### Volume per atom and density for crystals of space group P2_1/c that contain oxygen

Calculations with PET-OMAD-S in UPET 0.3.1 provided the volume per atom and density for the 12 crystals of space group P2_1/c that contain oxygen in the following table. Mean atomic masses were obtained from the formulas, not from the calculations.

<table>
<tr><th>crystal</th><th>volume per atom (Å³)</th><th>density (g/cm³)</th><th>mean atomic mass (u)</th></tr>
<tr><td>TaNO</td><td>10.6</td><td>11.04</td><td>70</td></tr>
<tr><td>TiSnPb2O6</td><td>12.7</td><td>8.84</td><td>68</td></tr>
<tr><td>La2ScInO6</td><td>13.8</td><td>6.44</td><td>53</td></tr>
<tr><td>Sr2ZnWO6</td><td>12.4</td><td>6.97</td><td>52</td></tr>
<tr><td>SnO2</td><td>13.9</td><td>6.01</td><td>50</td></tr>
<tr><td>GeTe2O6</td><td>14.5</td><td>5.40</td><td>47</td></tr>
<tr><td>WMoO6</td><td>13.3</td><td>5.87</td><td>47</td></tr>
<tr><td>Sb2O5</td><td>11.6</td><td>6.61</td><td>46</td></tr>
<tr><td>AlWO4</td><td>10.1</td><td>7.49</td><td>46</td></tr>
<tr><td>ZrSnO4</td><td>11.4</td><td>6.67</td><td>46</td></tr>
<tr><td>GeSe2O6</td><td>14.0</td><td>4.32</td><td>36</td></tr>
<tr><td>K6Si2O7</td><td>16.9</td><td>2.64</td><td>27</td></tr>
</table>

For volume per atom, the extremes are K6Si2O7 with 16.9 Å³ and AlWO4 with 10.1 Å³. Where the density is higher, the volume per atom is in most cases smaller.

This does not hold for TiSnPb2O6 and ZrSnO4. The density of TiSnPb2O6 is higher (8.84 g/cm³ against 6.67 g/cm³), while its volume per atom is larger (12.7 Å³ against 11.4 Å³). Why is TiSnPb2O6 denser than ZrSnO4 despite more room per atom? Its atoms weigh 68 u on average, against 46 u for ZrSnO4, and that accounts for the difference.